**Computed Drude plasma energy, formation energy, lattice parameter a and lattice parameter b of crystals of space group Immm that contain boron**

PBEsol calculations with VASP were performed for 11 crystals of space group Immm that contain boron, and the resulting Drude plasma energy, formation energy, lattice parameter a and lattice parameter b are given in the table.

| crystal | Drude plasma energy (eV) | formation energy (eV/atom) | a (Å) | b (Å) |
|---|---|---|---|---|
| PdW2B2 | 3.65 | -0.2557 | 3.2200 | 4.75 |
| TiNbB4 | 6.64 | -0.9759 | 3.0604 | 5.30 |
| HfTaB4 | 7.14 | -0.9119 | 3.1107 | 5.38 |
| ZrVB4 | 5.16 | -0.8355 | 3.0803 | 5.31 |
| NiW2B2 | 3.45 | -0.4995 | 3.1837 | 4.53 |
| CoW2B2 | 4.34 | -0.5259 | 3.1638 | 4.53 |
| ZrNbB4 | 6.63 | -0.9371 | 3.1289 | 5.41 |
| NbVB4 | 6.20 | -0.7613 | 3.0443 | 5.27 |
| NbMoB4 | 6.56 | -0.5688 | 3.0712 | 5.32 |
| YScB4 | 5.24 | -0.7200 | 3.2022 | 5.55 |
| ScHfB4 | 5.39 | -1.0078 | 3.1258 | 5.42 |

With 7.14 eV, the Drude plasma energy of HfTaB4 is the highest in the set. The lowest Drude plasma energy, 3.45 eV, is calculated for NiW2B2. In most cases, the formation energy is lower where the Drude plasma energy is higher. This tendency is not followed by HfTaB4 and ScHfB4. Although the Drude plasma energy of HfTaB4 is higher (7.14 eV against 5.39 eV), its formation energy of -0.9119 eV/atom is higher than the -1.0078 eV/atom of ScHfB4. Although the Drude plasma energies of TiNbB4 and NbMoB4 are almost equal, at 6.64 eV and 6.56 eV, their formation energies differ markedly, at -0.9759 eV/atom and -0.5688 eV/atom.